The following table reports calculated Young's modulus, Poisson's ratio and volume per atom for 8 crystals of space group P-3m1 that contain gold, obtained with PBE in the unnamed code.

```
crystal    Young's modulus (GPa)  Poisson's ratio  volume per atom (Å³)
Rb2LiAu3                   20.61           0.2907                33.784
RbLi2Au3                   31.24           0.3056                23.818
CuAuSn2                    71.54           0.3433                21.465
ScGaAu2O4                 127.46           0.3489                13.314
AuRhSn2                    89.74           0.3548                21.289
ScGaAu2S4                  56.33           0.3564                22.012
InAuSn2                    31.36           0.3677                27.470
AuPtSn2                    69.87           0.3762                22.217
```

- Among the crystals considered, Rb2LiAu3 has the largest volume per atom (33.784 Å³), whereas ScGaAu2O4 has the smallest volume per atom (13.314 Å³).
- The Young's modulus and the volume per atom are inversely correlated: where the Young's modulus is higher, the volume per atom is usually smaller.
- Comparing InAuSn2 and RbLi2Au3 shows a deviation from this behaviour, since InAuSn2 combines a higher Young's modulus (31.36 GPa against 31.24 GPa) with a volume per atom that is larger (27.470 Å³ against 23.818 Å³).

Because PBE tends to overestimate volumes slightly, the resulting densities are usually slightly too low.